### A table of mean nearest-neighbour distance, work function and energy above the bulk for single layers

Calculations with optB88-vdW, carried out in CP2K, give the mean nearest-neighbour distance, work function and energy above the bulk of the 7 single layers listed below.

```
crystal     mean nearest-neighbour distance (Å)  work function (eV)  energy above the bulk (J/m²)
ZrHfTe2Se2                                2.762                5.12                           0.4
HfWSe4                                    2.603                5.78                           0.4
TiSe2                                     2.570                5.48                           0.4
NbSnSe4                                   2.660                5.80                           0.4
TaSnS4                                    2.499                5.88                           0.4
Nb2PdS6                                   2.431                5.90                           0.5
VWS4                                      2.379                5.94                           0.5
```

With 5.94 eV, VWS4 shows the largest work function of the set, whereas ZrHfTe2Se2, at 5.12 eV, shows the smallest work function. In most cases, a crystal with a larger mean nearest-neighbour distance has a smaller work function.

An exception to the tendency is found in NbSnSe4 and TiSe2, where the mean nearest-neighbour distance is larger for NbSnSe4 (2.660 Å versus 2.570 Å) while the work function of NbSnSe4 is larger (5.80 eV versus 5.48 eV). Averaged over the 3 crystals that contain sulfur, the work function is 5.91 eV. For the remaining crystals the mean is 5.54 eV.